The table lists 10 crystals that contain caesium together with their effective electron mass, mean nearest-neighbour distance and band gap, calculated with PBEsol in VASP 6.6.1.

| crystal | electron mass (mₑ) | mean nearest-neighbour distance (Å) | band gap (eV) |
|---|---|---|---|
| CsInBrCl (P4mm) | 0.319 | 3.387 | 2.5 |
| CsPbI2Br (P4/mmm) | 0.155 | 3.287 | 1.2 |
| Cs2Pb2I3Br3 (Pmm2) | 0.353 | 3.184 | 1.4 |
| Cs2Pb2I3Cl3 (Pmmm) | 0.167 | 3.162 | 1.3 |
| Cs3LuBr3Cl3 (R3m) | 0.418 | 2.879 | 4.3 |
| Cs2HgCl4 (P2_1) | 0.637 | 2.758 | 2.9 |
| Cs2SnBrCl5 (I4mm) | 0.501 | 2.743 | 2.2 |
| CsMgF3 (cubic perovskite) | 0.429 | 2.260 | 6.9 |
| Cs4PdPtC4 (P-3m1) | 0.387 | 2.214 | 1.4 |
| CsKSnF6 (P3m1) | 0.671 | 2.200 | 5.4 |

Of all crystals listed, CsKSnF6 has the largest effective electron mass (0.671 mₑ) and CsPbI2Br the smallest (0.155 mₑ). A larger effective electron mass goes, as a rule, with a smaller mean nearest-neighbour distance. A counterexample is provided by Cs2HgCl4 and Cs4PdPtC4. The effective electron mass is 0.637 mₑ for Cs2HgCl4 and 0.387 mₑ for Cs4PdPtC4, so that of Cs2HgCl4 is larger. The mean nearest-neighbour distance is 2.758 Å for Cs2HgCl4 and 2.214 Å for Cs4PdPtC4, so that of Cs2HgCl4 is larger. Of the crystals listed, 3 contain lead. Their mean effective electron mass is 0.225 mₑ, while that of the others is 0.480 mₑ.